Crystals of space group R3m: mean nearest-neighbour distance, minimum optical phonon frequency, density and maximum zone-centre phonon frequency without LO shift

This section collects mean nearest-neighbour distance, minimum optical phonon frequency, density and maximum zone-centre phonon frequency without LO shift for 9 crystals of space group R3m. The values are results of PET-OMat-S calculations carried out with UPET.

| crystal | mean nearest-neighbour distance (Å) | min. optical phonon at Γ (cm⁻¹) | density (g/cm³) | max. phonon at Γ, no LO shift (cm⁻¹) |
|---|---|---|---|---|
| Ta3VWC5 | 2.1853 | 64 | 13.03 | 656.06 |
| TiCuW2 | 2.7548 | -63 | 12.73 | 252.92 |
| TiCuRu2 | 2.6655 | -43 | 9.19 | 238.35 |
| HfTiSi | 2.5173 | 180 | 7.31 | 397.52 |
| MgHgSe2 | 2.6323 | 34 | 5.52 | 258.22 |
| MnCdTe2 | 2.7714 | 32 | 5.14 | 179.46 |
| MgRuAs2 | 2.4148 | 23 | 4.83 | 271.05 |
| Mg3HgTe3Se | 2.7674 | 22 | 4.60 | 269.04 |
| Si7C | 2.1893 | 92 | 2.43 | 729.55 |

The maximum zone-centre phonon frequency without LO shift and the minimum optical phonon frequency tend to rise together: a higher maximum zone-centre phonon frequency without LO shift usually comes with a higher minimum optical phonon frequency. Not every pair follows the rule. For TiCuW2 the maximum zone-centre phonon frequency without LO shift is 252.92 cm⁻¹ and for MnCdTe2 it is 179.46 cm⁻¹, yet the minimum optical phonon frequency of TiCuW2 (-63 cm⁻¹) is lower than that of MnCdTe2 (32 cm⁻¹). Of all entries, TiCuW2 shows the lowest minimum optical phonon frequency, -63 cm⁻¹, and HfTiSi the highest, 180 cm⁻¹.

The phonon frequencies below include a sign convention that is worth keeping in mind. An imaginary frequency is written as a negative number, and it shows that the structure is not stable in this form.